### Computed change in volume per atom and distance to the site's neighbours for a set of point defects in crystals that contain aluminium

The following table collects change in volume per atom and distance to the site's neighbours for 13 point defects in crystals that contain aluminium. These are calculated values, obtained with MACE-MPA-0 using MACE 0.3.16.

| crystal | crystal structure | defect | change in volume (%) | mean distance to neighbours (Å) |
|---|---|---|---|---|
| Al2S3 | R-3c | Cl-doped, cell of 30 atoms | 0.492 | 2.63 |
| LaAl2Ru2B | P4/mmm | Mn-doped, cell of 24 atoms | −0.484 | 2.09 |
| YAlO3 | R-3c | 12.5% Cd | 5.591 | 2.18 |
| AlGaO3 | R32 | 12.5% Ge | 0.131 | 1.95 |
| Hf2Al4C5 | R-3m | 20% N | −1.641 | 2.33 |
| ScAl3O6 | P-3m1 | 16.7% Sn | 7.468 | 2.18 |
| TiAl3Mo3 | R3 | Zr-doped, cell of 35 atoms | 1.087 | 2.83 |
| Al3BiSbAs | P3m1 | Ga-doped, cell of 24 atoms | 0.025 | 2.62 |
| ScAl4InN6 | Cm | Sn-doped, cell of 36 atoms | 2.649 | 2.07 |
| Nb2AlN3 | C2/m | S-doped, cell of 36 atoms | 3.632 | 2.40 |
| YScAl2N4 | P2/m | Mg-doped, cell of 32 atoms | −0.178 | 2.29 |
| Zn3Al2S6 | R3 | Cl-doped, cell of 33 atoms | 0.123 | 2.45 |
| Al4As3P | Pmm2 | 12.5% Pb | 3.508 | 2.71 |

No clear connection between the change in volume per atom and the distance to the site's neighbours can be seen among the crystals listed. The distance to the site's neighbours ranges from 1.95 Å for AlGaO3 with 12.5% Ge to 2.83 Å for Zr-doped TiAl3Mo3. The 3 crystals that contain oxygen have a mean distance to the site's neighbours of 2.10 Å, while the others average 2.44 Å.